### Worked example: minimum optical phonon frequency, maximum zone-centre phonon frequency without LO shift and band gap of crystals of space group Cm

For this exercise we take 10 crystals of space group Cm and tabulate their minimum optical phonon frequency, maximum zone-centre phonon frequency without LO shift and band gap. Every value was calculated with PBEsol, using VASP.

| crystal | min. optical phonon at Γ (cm⁻¹) | max. phonon at Γ, no LO shift (cm⁻¹) | band gap (eV) |
|---|---|---|---|
| TlGeI2Br | 10.7 | 140 | 0.793 |
| Mg2ZnHg2Te5 | 23.6 | 261 | 0.671 |
| Si5GeSn2 | 28.3 | 438 | 0.000 |
| In4As3P | 38.5 | 298 | 0.000 |
| ScInO3 | 62.4 | 646 | 2.642 |
| Al2InSbP2 | 64.4 | 432 | 0.970 |
| Ga2InAsP2 | 70.0 | 364 | 0.814 |
| Al5InAs3P3 | 71.1 | 408 | 1.166 |
| AlGaPN | 82.8 | 575 | 0.000 |
| Si3Ge3SnC | 88.1 | 698 | 0.000 |

The maximum zone-centre phonon frequency without LO shift and the minimum optical phonon frequency broadly rise together: the crystals with a higher maximum zone-centre phonon frequency without LO shift are, for the most part, those with a higher minimum optical phonon frequency. Compare Si5GeSn2 with Ga2InAsP2: Si5GeSn2 has the higher maximum zone-centre phonon frequency without LO shift, 438 cm⁻¹ as against 364 cm⁻¹, and yet its minimum optical phonon frequency (28.3 cm⁻¹) is lower than that of Ga2InAsP2 (70.0 cm⁻¹). The maximum zone-centre phonon frequency without LO shift is highest for Si3Ge3SnC (698 cm⁻¹) and lowest for TlGeI2Br (140 cm⁻¹).

Calculations of this sort leave open whether all of these crystals can be made. Some of them exist only on paper.